Computed minimum optical phonon frequency, elastic constant C33 and shear modulus for crystals that contain germanium

The table below lists the minimum optical phonon frequency, elastic constant C33 and shear modulus of 10 crystals that contain germanium, all calculated with MACE-MPA-0 in MACE 0.3.16.

| crystal | structure | min. optical phonon at Γ (cm⁻¹) | C33 (GPa) | shear modulus (GPa) |
|---|---|---|---|---|
| SrGeS3 | R32 | 30.2 | 67.2 | 7.46 |
| MgZnGe2Sb4 | I-4 | 36.0 | 52.8 | 11.60 |
| SiGe6Sn3 | R3m | 35.0 | 103.8 | 24.98 |
| Ge7Sn | P3m1 | 46.6 | 135.7 | 34.89 |
| Pd6SiGeSn | P-6 | 46.2 | 145.4 | 38.09 |
| NbGeC2 | P3m1 | 25.8 | 314.8 | 47.24 |
| PdPt5Si5Ge | Pmm2 | 43.4 | 388.5 | 65.14 |
| Mn6InGeC2 | P4/mmm | 99.2 | 250.9 | 77.17 |
| HfRu2Ge | P4/mmm | 126.8 | 438.6 | 98.20 |
| TaWSi2Ge2 | P4/mmm | 89.8 | 364.5 | 115.66 |

The shear modulus and the minimum optical phonon frequency go roughly hand in hand: a higher shear modulus usually comes with a higher minimum optical phonon frequency. NbGeC2 and MgZnGe2Sb4 go against this trend. NbGeC2 has the higher shear modulus of the two (47.24 GPa against 11.60 GPa), yet its minimum optical phonon frequency, 25.8 cm⁻¹, is lower than that of MgZnGe2Sb4, 36.0 cm⁻¹. Another case of this kind is PdPt5Si5Ge compared with Ge7Sn. Although the shear modulus of PdPt5Si5Ge (65.14 GPa) is higher than that of Ge7Sn (34.89 GPa), the minimum optical phonon frequency of PdPt5Si5Ge (43.4 cm⁻¹) is lower than that of Ge7Sn (46.6 cm⁻¹). The minimum optical phonon frequency ranges from 25.8 cm⁻¹ for NbGeC2 to 126.8 cm⁻¹ for HfRu2Ge.